Calculations with r2SCAN in VASP 6.6.1 were carried out for 9 crystals that contain lithium, and the resulting band gap, effective electron mass and density are collected below. The column of mean atomic mass is derived from the chemical formula alone.

| crystal | band gap (eV) | electron mass (mₑ) | density (g/cm³) | mean atomic mass (u) |
|---|---|---|---|---|
| LiTaO3 (Pnma) | 3.153 | 1.082 | 7.7 | 47 |
| LiTaO3 (P4/mbm) | 2.878 | 0.463 | 6.9 | 47 |
| LiBiTe2 (R-3m) | 1.439 | 0.187 | 6.6 | 118 |
| LiLaHfTiO6 (F-43m) | 2.918 | 0.669 | 6.2 | 47 |
| Li3BiO4 (I-42m) | 1.880 | 0.529 | 5.1 | 37 |
| Li3SbO4 (P-43n) | 3.057 | 0.536 | 3.9 | 26 |
| NaLiSe2 (P6_3/mmc) | 0.756 | 0.372 | 3.5 | 47 |
| LiN3 (R-3m) | 4.022 | 1.568 | 1.9 | 12 |
| Li2SiN2 (I4/mmm) | 1.156 | 0.381 | 1.7 | 14 |

The band gap and the effective electron mass tend to rise together, with a larger band gap usually accompanied by a larger effective electron mass. An exception is seen for LiTaO3 (P4/mbm) and Li3BiO4: LiTaO3 (P4/mbm) has the larger band gap of the two (2.878 eV against 1.880 eV), yet its effective electron mass is smaller (0.463 mₑ against 0.529 mₑ). Of the crystals listed, LiN3 has the largest band gap, at 4.022 eV, and NaLiSe2 the smallest, at 0.756 eV.